## Point defects in crystals that contain oxygen and their maximum gap near the Fermi level and maximum atomic spin moment

This table covers maximum gap near the Fermi level and maximum atomic spin moment for 8 point defects in crystals that contain oxygen. The numbers come from calculations. They were run in SIESTA with PBE+D3. The crystal structures were relaxed beforehand with PBEsol.

```
crystal     crystal structure                                                                  defect  max. gap near the Fermi level (eV)  max. spin moment of an atom (μB)
Na6S2ClO8F              Fm-3m                                             S vacancy, cell of 35 atoms                               2.216                               1.4
Mg3ZnO4                  Pmmm                              Mg vacancy (site 1 of 2), cell of 31 atoms                               3.280                               0.2
MgZnO2                   P3m1  Zn vacancy, −4.5% biaxial strain in the (0001) plane, cell of 35 atoms                               2.130                               0.3
LiAl4Cu3O8                 C2                                              Pb-doped, cell of 32 atoms                               1.772                               0.3
AlGaO3                    R3c                                              Ge-doped, cell of 40 atoms                               2.922                               0.3
La2O3                   P-3m1     P-doped, +1.5% biaxial strain in the (0001) plane, cell of 30 atoms                               2.288                               0.7
GeSn3O8                    P2                                              Ga-doped, cell of 24 atoms                               1.218                               0.2
GeO2                   P3_121                                               N-doped, cell of 27 atoms                               1.571                               0.8
```

Sort the crystals by maximum atomic spin moment. The maximum gap near the Fermi level then shows no clear order.